For 11 crystals of space group Im-3m, formation energy, volume per atom and density were calculated with PBE using GPAW 26.7.0 and are tabulated below.

```json
[
  {"crystal": "Fe4Co3Ni", "formation energy (eV/atom)": -0.03, "volume per atom (Å³)": 11.585, "density (g/cm³)": 8.222},
  {"crystal": "Al3FeCo4", "formation energy (eV/atom)": -0.45, "volume per atom (Å³)": 11.630, "density (g/cm³)": 6.649},
  {"crystal": "Al3GaCo4", "formation energy (eV/atom)": -0.50, "volume per atom (Å³)": 11.766, "density (g/cm³)": 6.817},
  {"crystal": "Al4NiCu3", "formation energy (eV/atom)": -0.30, "volume per atom (Å³)": 13.003, "density (g/cm³)": 5.703},
  {"crystal": "Mn3Zn4Cu", "formation energy (eV/atom)": 0.04, "volume per atom (Å³)": 13.558, "density (g/cm³)": 7.500},
  {"crystal": "AgS3", "formation energy (eV/atom)": 0.28, "volume per atom (Å³)": 17.579, "density (g/cm³)": 4.819},
  {"crystal": "NbAg7", "formation energy (eV/atom)": 0.36, "volume per atom (Å³)": 17.983, "density (g/cm³)": 9.788},
  {"crystal": "ScCd3Ag4", "formation energy (eV/atom)": -0.07, "volume per atom (Å³)": 19.653, "density (g/cm³)": 8.594},
  {"crystal": "AgSe3", "formation energy (eV/atom)": 0.04, "volume per atom (Å³)": 21.588, "density (g/cm³)": 6.630},
  {"crystal": "AgTe3", "formation energy (eV/atom)": -0.02, "volume per atom (Å³)": 28.730, "density (g/cm³)": 7.090},
  {"crystal": "Rb3KCd4Cl12", "formation energy (eV/atom)": -1.48, "volume per atom (Å³)": 29.138, "density (g/cm³)": 3.335}
]
```

The volume per atom ranges from 11.585 Å³ for Fe4Co3Ni to 29.138 Å³ for Rb3KCd4Cl12. The volume per atom does not follow the density in any clear way here.

The relation used is density = mean atomic mass / volume per atom. In u and Å³, a factor of 1.6605 converts the result to g/cm³. Averaged over the 3 crystals that contain cobalt, the volume per atom is 11.660 Å³. Over the others it is 20.154 Å³.